**Crystals that contain niobium: elastic constant C12 and elastic constant C11**

For 12 crystals that contain niobium, elastic constant C12 and elastic constant C11 were computed at the MACE-MPA-0 level with MACE, as listed below.

```
crystal    structure  C12 (GPa)  C11 (GPa)
NbGe2Sb          R3m         41      83.05
HfNbPb2O6       P4mm        103     182.60
Ta3Nb3Sn2        R32        109     236.14
TaNbAsP         P3m1        109     269.59
HfNbSiC          R3m        110     269.46
Ti2NbAl3       P-3m1        124     198.21
Nb5Mo3        P4/mmm        129     391.23
NbRu          P4/mmm        133     326.14
Ta3Nb3Si2        R32        147     368.09
Nb3Cr3Si2        R32        148     334.12
NbN        NiAs type        186     584.91
NbW3C4        P4/mmm        362     560.65
```

A higher elastic constant C12 tends to go with a higher elastic constant C11 in this set. Compare Ti2NbAl3 with TaNbAsP: elastic constant C12 124 GPa and 109 GPa, elastic constant C11 198.21 GPa and 269.59 GPa. Here the higher elastic constant C12 comes with the lower elastic constant C11. NbN has the highest elastic constant C11 in the table, 584.91 GPa, and NbGe2Sb the lowest, 83.05 GPa.